# Distance to the site's neighbours and change in volume per atom computed for point defects in crystals that contain gallium

Calculations with PBE in VASP 6.6.1 were carried out for 15 point defects in crystals that contain gallium, and the resulting distance to the site's neighbours and change in volume per atom are tabulated below.

```
crystal	crystal structure	defect	mean distance to neighbours (Å)	change in volume (%)
GaInSb2	Cm	16.7% Te	2.8880	3.2
GaAuTe2	P3m1	25% Zn	2.7462	-1.9
AlGaSbAs	P3m1	In-doped, cell of 36 atoms	2.7406	1.1
Al2Ga3Sb5	R3m	Zn-doped, cell of 30 atoms	2.6482	-0.5
Sc3GaN4	R-3m	25% S	2.5822	13.4
GaIn5P6	P3m1	20% Sn	2.5800	2.2
GaInAs2	P-4m2	6.25% Ge	2.5510	0.1
AlGa2P3	C222	Cd-doped, cell of 24 atoms	2.5332	1.7
Al2GaInP4	Pm	25% Ge	2.5191	3.4
Al4GaAsP4	Cm	S-doped, cell of 30 atoms	2.4486	-0.5
Al2Ga2InAs5	Imm2	Fe-doped, cell of 30 atoms	2.4291	-0.4
GaP	R3m	Zn-doped, +1.6% biaxial strain in the (111) plane, cell of 32 atoms	2.3928	-0.1
AlGa3O6	R3	In-doped, cell of 40 atoms	2.1488	3.1
ScAlGa2N4	P3m1	Mg-doped, cell of 32 atoms	2.0602	-0.6
GaIn3O6	R3	W-doped, cell of 40 atoms	2.0264	1.6
```

The change in volume per atom ranges from -1.9 % for GaAuTe2 with 25% Zn to 13.4 % for Sc3GaN4 with 25% S. The distance to the site's neighbours and the change in volume per atom do not appear to be related in any clear way here. For Sc3GaN4 with 25% S and GaInAs2 with 6.25% Ge, the distance to the site's neighbours is almost the same (2.5822 Å, 2.5510 Å), whereas the change in volume per atom is clearly different (13.4 %, 0.1 %).